The table contains 11 point defects in crystals that contain silicon. For each crystal it shows the change in volume per atom, maximum gap near the Fermi level and distance to the site's neighbours, calculated with r2SCAN+rVV10 in the unnamed code.

| crystal | crystal structure | defect | change in volume (%) | max. gap near the Fermi level (eV) | mean distance to neighbours (Å) |
|---|---|---|---|---|---|
| Si3N4 | P6_3/m | 16.7% Nb | 8.2 | 1.54 | 1.972 |
| Si2N2O | Cmc2_1 | Nb-doped, cell of 40 atoms | 2.5 | 2.72 | 1.962 |
| CuSiO3 | Pmma | Sn-doped, cell of 30 atoms | 2.0 | 1.17 | 1.941 |
| SiC | P6_3mc | 3.12% In | 1.5 | 1.51 | 2.115 |
| Cu2SiS3 | Cmc2_1 | As-doped, cell of 36 atoms | 1.0 | 1.22 | 2.309 |
| BaCuSi2P3 | P2_1/m | Al-doped, cell of 28 atoms | 0.2 | 0.38 | 2.386 |
| Si2Ge3Sn | Cm | Ga-doped, cell of 36 atoms | 0.2 | 0.44 | 2.462 |
| RuSi | P2_13 | 3.12% Fe | -0.5 | 0.27 | 2.643 |
| CdSiP2 | I-42d | Mo-doped, cell of 40 atoms | -0.9 | 0.77 | 2.360 |
| Mg2Si | antifluorite | Cu-doped, cell of 48 atoms | -1.1 | 0.39 | 2.669 |
| Mg2SiO4 | P-3m1 | B-doped, cell of 42 atoms | -1.4 | 5.11 | 1.494 |

Of all crystals in the table, B-doped Mg2SiO4 has the largest maximum gap near the Fermi level and RuSi with 3.12% Fe the smallest. In general, the distance to the site's neighbours is smaller where the maximum gap near the Fermi level is larger, although there are exceptions. Si3N4 with 16.7% Nb and Sn-doped CuSiO3 do not follow this tendency. Si3N4 with 16.7% Nb has the larger maximum gap near the Fermi level (1.54 eV against 1.17 eV), but its distance to the site's neighbours is larger (1.972 Å against 1.941 Å). Split the table in two groups. The 3 crystals that contain oxygen have a mean maximum gap near the Fermi level of 3.00 eV, and all others have a mean of 0.82 eV.